# Calculated mean nearest-neighbour distance and band gap for crystals of space group P-1 that contain aluminium

Here are 12 crystals of space group P-1 that contain aluminium. For each I give the mean nearest-neighbour distance and band gap as I calculated them at the PBE level with VASP 6.6.1. Keep in mind that PBE usually gives band gaps smaller than the measured values.

```
crystal,mean nearest-neighbour distance (Å),band gap (eV)
AlInAg2O4,2.0251,0.80
Sc8AlGaN10,2.1976,0.35
CaAl2Ga2O7,1.8289,3.18
Al2SiO5,1.7328,5.40
Li3AlMo2As2O14,1.8001,2.83
Al2SnO5,1.8971,2.24
NbAl9W2,2.6705,0.00
Mn4Al11,2.4542,0.00
Y5Al3O12,1.9968,5.19
MnAlO3,1.8739,1.25
Mg2Al2O5,1.8118,3.33
Sc8Al2GaInN12,2.1870,0.78
```

Among the 8 crystals that contain oxygen, the mean band gap is 3.03 eV, compared with 0.28 eV for the remaining ones. As far as I can see, mean nearest-neighbour distance tends to drop as band gap rises in this set. An exception I noticed is Y5Al3O12: its band gap of 5.19 eV is above the 2.83 eV of Li3AlMo2As2O14, but its mean nearest-neighbour distance, 1.9968 Å, is larger than the 1.8001 Å I get for Li3AlMo2As2O14.